Electron affinity, ionisation energy and minimum direct gap in a set of films that contain indium

The electron affinity, ionisation energy and minimum direct gap shown here for 6 films that contain indium were obtained by calculation, with r2SCAN+D3(BJ) as the method and the unnamed code as the program. Before these calculations, the structures had been relaxed with a different method, r2SCAN.

```
crystal             crystal structure    film  electron affinity (eV)  ionisation energy (eV)  minimum direct gap (eV)
GaIn5N6(10-10)                   P31m  10.4 Å                   4.715                    5.35                     0.67
In5P3N2(11-20)                    R3m   7.8 Å                   4.498                    5.38                     0.92
Ga3InSb2As2(11-20)               P3m1  10.7 Å                   4.006                    4.90                     0.89
AlGaIn2Sb4(010)                    Cm   4.5 Å                   3.717                    5.10                     1.65
In5Sb2P3(100)                    Imm2   4.3 Å                   3.576                    5.37                     1.80
In3AsP2(11-20)                   P3m1   4.3 Å                   3.494                    5.51                     2.11
```

Of all the crystals listed, In3AsP2(11-20) has the largest minimum direct gap (2.11 eV) and GaIn5N6(10-10) the smallest (0.67 eV). There is an inverse tendency here: a larger electron affinity usually comes with a smaller minimum direct gap. The tendency does not always hold. For In5P3N2(11-20) the electron affinity is 4.498 eV, for Ga3InSb2As2(11-20) it is 4.006 eV. The minimum direct gap of In5P3N2(11-20) is 0.92 eV, which is larger than the 0.89 eV of Ga3InSb2As2(11-20). The mean minimum direct gap is 1.07 eV for the 3 crystals that contain gallium and 1.61 eV for all the others.